# Crystals of space group Fm-3m compared by density and mean nearest-neighbour distance

For 9 crystals of space group Fm-3m we calculated the density and mean nearest-neighbour distance with PET-MAD-S 1.6, using UPET 0.3.1. The results are collected in the table below.

\begin{tabular}{lrr}
\hline
crystal & density (g/cm³) & mean nearest-neighbour distance (Å) \\
\hline
RbK2BiBr6 & 3.25 & 3.1556 \\
Rb2AgSbCl6 & 3.40 & 2.8699 \\
K2AuAsCl6 & 3.48 & 2.7283 \\
Cs2RbAgF6 & 4.55 & 2.3940 \\
Cs2KAgF6 & 4.43 & 2.3758 \\
Cs2InAgF6 & 5.37 & 2.3468 \\
Cs2NaAgF6 & 4.87 & 2.3410 \\
CsKMg2F6 & 4.04 & 2.2185 \\
Ca2ZrHfO6 & 5.40 & 2.2118 \\
\hline
\end{tabular}

The table shows an inverse tendency between density and mean nearest-neighbour distance. A higher density mostly comes with a smaller mean nearest-neighbour distance. Cs2RbAgF6 and CsKMg2F6 go against this tendency. The density of Cs2RbAgF6 (4.55 g/cm³) is higher than that of CsKMg2F6 (4.04 g/cm³), yet its mean nearest-neighbour distance (2.3940 Å) is larger than the mean nearest-neighbour distance of CsKMg2F6 (2.2185 Å). The largest mean nearest-neighbour distance in the table belongs to RbK2BiBr6, and the smallest mean nearest-neighbour distance belongs to Ca2ZrHfO6. A clean group trend appears in Cs2NaAgF6 2.3410 Å, Cs2KAgF6 2.3758 Å, Cs2RbAgF6 2.3940 Å: as one element moves down its group, the mean nearest-neighbour distance rises step by step.